The table lists the volume per atom and density of 13 crystals that contain bismuth, calculated with SevenNet-l3i5 in SevenNet 0.13.0. Mean atomic masses are given for reference and were obtained from the formulae, not from the calculations.

```
crystal                    volume per atom (Å³)  density (g/cm³)  mean atomic mass (u)
Au3PtSn2Bi2 (P3m1)                         24.5           12.218                 180.2
CuAg2Bi (Pmm2)                             19.8           10.230                 122.1
Cd2AgAuBi2 (R3m)                           26.2           10.015                 157.9
Ni2SnBi (P-6m2)                            18.5            9.963                 111.3
RuBiO3 (cubic perovskite)                  12.8            9.290                  71.6
Bi2SeO2 (I4/mmm)                           19.1            9.202                 105.8
AlBiO3 (cubic perovskite)                  10.9            8.672                  56.8
DyBi2BrO4 (P4/mmm)                         18.0            8.373                  90.5
AgBiO2 (P6_3/mmc)                          19.0            7.641                  87.2
LiBiO3 (R3)                                13.2            6.634                  52.8
BiAsSe4 (I4_1/a)                           26.7            6.210                 100.0
LiTi2BiO6 (R3)                             11.8            5.741                  40.8
Ca3BiP (Pmm2)                              35.0            3.420                  72.0
```

Crystals with a larger volume per atom tend to have a higher mean atomic mass as well, though not without exceptions. The tendency does not hold for Ca3BiP compared with Ni2SnBi. With volume per atom values of 35.0 Å³ and 18.5 Å³, their mean atomic masses are 72.0 u and 111.3 u, so the mean atomic mass of Ca3BiP is lower. If the table is divided, the 7 crystals that contain oxygen give a mean volume per atom of 15.0 Å³, and the others give 25.1 Å³.